Computed distance to the site's neighbours and change in volume per atom across indium-doped crystals

The values below are distance to the site's neighbours and change in volume per atom of 9 indium-doped crystals, computed with SevenNet-0 as implemented in SevenNet.

```
crystal    crystal structure                      defect  mean distance to neighbours (Å)  change in volume (%)
Ge                  P4_32_12  In-doped, cell of 24 atoms                           2.9994                  1.21
Mg2SiO4               spinel  In-doped, cell of 28 atoms                           2.0509                  6.69
AlGa2As3                Imm2  In-doped, cell of 30 atoms                           2.6328                  1.47
ZnGeP2                 I-42d  In-doped, cell of 40 atoms                           2.5432                  1.47
WSiGe                   I4mm  In-doped, cell of 27 atoms                           2.7649                  2.40
MgZnCd2O4                 Pm  In-doped, cell of 32 atoms                           2.1086                  2.40
Si9Ge                    R3m  In-doped, cell of 30 atoms                           2.5638                  1.78
Cd4TeSe2S               P3m1  In-doped, cell of 32 atoms                           2.6591                  0.48
BaCd11              I4_1/amd  In-doped, cell of 24 atoms                           3.3134                  0.89
```

The change in volume per atom ranges from 0.48 % for In-doped Cd4TeSe2S to 6.69 % for In-doped Mg2SiO4. As a tendency, distance to the site's neighbours and change in volume per atom move in opposite directions across these crystals.

Compare In-doped WSiGe and In-doped ZnGeP2: the distance to the site's neighbours is 2.7649 Å for In-doped WSiGe and 2.5432 Å for In-doped ZnGeP2, yet the change in volume per atom of In-doped WSiGe, 2.40 %, is larger than that of In-doped ZnGeP2, 1.47 %. A further exception is In-doped Ge, which has a larger distance to the site's neighbours than In-doped Cd4TeSe2S (2.9994 Å against 2.6591 Å) but a larger change in volume per atom (1.21 % against 0.48 %). For the 3 crystals that contain silicon, the mean change in volume per atom comes to 3.62 %. The remaining crystals average 1.32 %.